For 16 sheets that contain bromine, the table lists ionisation energy, mean nearest-neighbour distance and electron affinity as calculated at the PBEsol level in the unnamed plane-wave code.

```
crystal      ionisation energy (eV)  mean nearest-neighbour distance (Å)  electron affinity (eV)
AlBr3                           7.0                               2.4978                    2.96
MgZnBrCl3                       7.4                               2.4910                    3.33
Mg2Zn2Br7Cl                     7.2                               2.5742                    3.51
Cd2PbBr6                        6.9                               2.8048                    3.54
MgCdBr4                         7.1                               2.6939                    3.69
IrBr3                           5.7                               2.4758                    3.87
CdPb2Br6                        6.8                               2.8344                    3.89
PbBr2                           6.9                               3.0264                    4.26
Ge2BrN                          5.1                               2.1602                    4.27
CrIBr2                          5.9                               2.5309                    4.52
CrBr3                           6.1                               2.4778                    4.55
CrBrO                           5.1                               2.1260                    4.64
Pb2BrN                          5.7                               2.4445                    4.77
Sn2BrN                          5.2                               2.3668                    4.79
PdPtBrCl3                       6.1                               2.3091                    4.86
BiSbBr2O2                       6.7                               2.5237                    4.88
```

MgZnBrCl3 and IrBr3 have nearly the same mean nearest-neighbour distance (2.4910 Å and 2.4758 Å) but clearly different ionisation energy (7.4 eV and 5.7 eV). Where the mean nearest-neighbour distance is larger, the ionisation energy tends to be higher too. CdPb2Br6 goes against this. Its mean nearest-neighbour distance is larger than that of MgZnBrCl3 (2.8344 Å against 2.4910 Å), yet its ionisation energy is lower (6.8 eV against 7.4 eV).